Computed Drude plasma energy, net spin moment per atom and volume per atom of selected crystals that contain iron

This table gives the Drude plasma energy, net spin moment per atom and volume per atom of 11 crystals that contain iron, as obtained from PBE calculations carried out in VASP.

| crystal | structure | Drude plasma energy (eV) | net moment per atom (μB) | volume per atom (Å³) |
|---|---|---|---|---|
| FeNi3 | P-6m2 | 5.6 | 1.1 | 11.072 |
| FeCo2Ni | P4/mmm | 6.3 | 1.6 | 11.082 |
| FeCoPd | I4mm | 5.3 | 1.6 | 12.953 |
| FeRh | CsCl type | 5.7 | 2.1 | 13.584 |
| MnFe2Ni | P4mm | 5.3 | 0.8 | 10.818 |
| FeCoPt2 | Cmmm | 6.2 | 1.4 | 13.776 |
| FePdPt | P3m1 | 6.5 | 1.2 | 14.540 |
| FeB | Cmcm | 5.1 | 0.7 | 8.020 |
| FeCoSiGe | P4mm | 4.0 | 0.1 | 11.540 |
| Al2FeCo3 | P-3m1 | 3.8 | 0.8 | 11.553 |
| FeS | P4/nmm | 4.5 | 0.7 | 15.458 |

The Drude plasma energy is highest for FePdPt (6.5 eV) and lowest for Al2FeCo3 (3.8 eV). In most cases, a higher Drude plasma energy goes together with a larger net spin moment per atom. FePdPt is an exception to this trend: its Drude plasma energy is higher than that of FeRh (6.5 eV against 5.7 eV), yet its net spin moment per atom is smaller (1.2 μB against 2.1 μB).